For 8 crystals of three elements, the minimum direct gaps were calculated with WC, using FLEUR MaX-R8.1, and are listed in the table. All geometries had been relaxed with PBEsol prior to the calculations reported here. Mean atomic masses are derived from the formulas and are not outputs of the calculations.

| crystal | mean atomic mass (u) | minimum direct gap (eV) |
|---|---|---|
| AlCuTe2 (Pmn2_1) | 86.4 | 0.2 |
| CdZnS2 (R3m) | 60.5 | 1.2 |
| K4BrCl3 (R-3m) | 42.8 | 4.6 |
| Sc4Te3Se3 (C2) | 80.0 | 0.7 |
| CaZn2P2 (P-3m1) | 46.6 | 1.0 |
| InCuO2 (R-3m) | 52.6 | 0.7 |
| MgZnO2 (Cm) | 30.4 | 1.8 |
| Bi4Te3Se3 (C2) | 145.6 | 0.5 |

In most cases, a crystal whose mean atomic mass is higher has a smaller minimum direct gap. Compare CdZnS2 with CaZn2P2: the mean atomic mass is 60.5 u for CdZnS2 and 46.6 u for CaZn2P2, so CdZnS2 has the higher mean atomic mass. Its minimum direct gap, however, is larger, 1.2 eV against 1.0 eV.